For 12 crystals that contain cadmium I calculated the effective electron mass and volume per atom with r2SCAN, running the calculations in VASP. The results are in the table that follows.

```json
[
  {"crystal": "Cd5Te4Se", "structure": "R3m", "electron mass (mₑ)": 0.094, "volume per atom (Å³)": 33.94},
  {"crystal": "Zn2Cd3Se5", "structure": "R3m", "electron mass (mₑ)": 0.103, "volume per atom (Å³)": 26.36},
  {"crystal": "MgCd2HgTe2S2", "structure": "Cm", "electron mass (mₑ)": 0.125, "volume per atom (Å³)": 29.63},
  {"crystal": "Zn2Cd2TeSeS2", "structure": "Pm", "electron mass (mₑ)": 0.139, "volume per atom (Å³)": 25.38},
  {"crystal": "CdS", "structure": "P6_3mc", "electron mass (mₑ)": 0.153, "volume per atom (Å³)": 25.46},
  {"crystal": "Zn2Cd2SeS3", "structure": "R3m", "electron mass (mₑ)": 0.153, "volume per atom (Å³)": 23.17},
  {"crystal": "Zn3Cd2SeS4", "structure": "R3m", "electron mass (mₑ)": 0.167, "volume per atom (Å³)": 22.47},
  {"crystal": "Mg3ZnBe2Cd2S8", "structure": "P2", "electron mass (mₑ)": 0.256, "volume per atom (Å³)": 20.53},
  {"crystal": "MgCdO2", "structure": "I-42d", "electron mass (mₑ)": 0.273, "volume per atom (Å³)": 13.90},
  {"crystal": "ZnCdPbSe3", "structure": "P3m1", "electron mass (mₑ)": 0.576, "volume per atom (Å³)": 29.70},
  {"crystal": "CdHg2C3N6", "structure": "C2/m", "electron mass (mₑ)": 0.654, "volume per atom (Å³)": 13.91},
  {"crystal": "ZnCdC2N4", "structure": "R-3m", "electron mass (mₑ)": 0.678, "volume per atom (Å³)": 11.94}
]
```

Of all the crystals here, ZnCdC2N4 has the largest effective electron mass (0.678 mₑ), while Cd5Te4Se has the smallest (0.094 mₑ). A larger volume per atom usually goes with a smaller effective electron mass here. The tendency does not hold for ZnCdPbSe3 and Zn2Cd2SeS3. The volume per atom of ZnCdPbSe3 is 29.70 Å³ and that of Zn2Cd2SeS3 is 23.17 Å³, but the effective electron mass of ZnCdPbSe3, 0.576 mₑ, is larger than the 0.153 mₑ of Zn2Cd2SeS3. MgCdO2 and CdHg2C3N6 have nearly the same volume per atom, 13.90 Å³ and 13.91 Å³, but clearly different effective electron masses: 0.273 mₑ and 0.654 mₑ. Of the crystals in the table, 6 contain sulfur. Their mean effective electron mass is 0.166 mₑ, while the others average 0.396 mₑ.